### Crystals that contain gallium: density, volume per atom and minimum direct gap

The table lists the density, volume per atom and minimum direct gap of 10 crystals that contain gallium, all calculated with PW91 in VASP.

| crystal | structure | density (g/cm³) | volume per atom (Å³) | minimum direct gap (eV) |
|---|---|---|---|---|
| LiGaO2 | R-3m | 4.9 | 9.2 | 4.0 |
| AlGa2As2P | P3m1 | 4.2 | 22.7 | 0.8 |
| ScAlGa2N4 | Pm | 4.6 | 12.2 | 2.6 |
| LiGaSeS | I2_12_12_1 | 3.5 | 22.1 | 2.4 |
| GaAgTe2 | I-42d | 5.7 | 31.6 | 0.2 |
| AlGa2As3 | I-4m2 | 4.6 | 23.7 | 0.6 |
| GaCuSeS | I2_12_12_1 | 4.9 | 20.8 | 0.4 |
| Li3GaPbTe4 | P-43m | 4.7 | 32.0 | 0.7 |
| Sr2NbGaO6 | P4/mmm | 5.5 | 13.0 | 1.4 |
| GaAlSb2 | R3m | 4.7 | 30.1 | 0.2 |

For the 3 crystals that contain lithium, the mean minimum direct gap comes to 2.4 eV. The others average 0.9 eV. On the whole, the crystals with a larger volume per atom are the ones with a smaller minimum direct gap.

Compare AlGa2As2P and GaCuSeS. The volume per atom of AlGa2As2P is larger (22.7 Å³ against 20.8 Å³), but its minimum direct gap is larger (0.8 eV against 0.4 eV). A further case that does not fit is Li3GaPbTe4 against GaAlSb2. Here Li3GaPbTe4 has the larger volume per atom, 32.0 Å³ to 30.1 Å³, but its minimum direct gap is larger, 0.7 eV to 0.2 eV.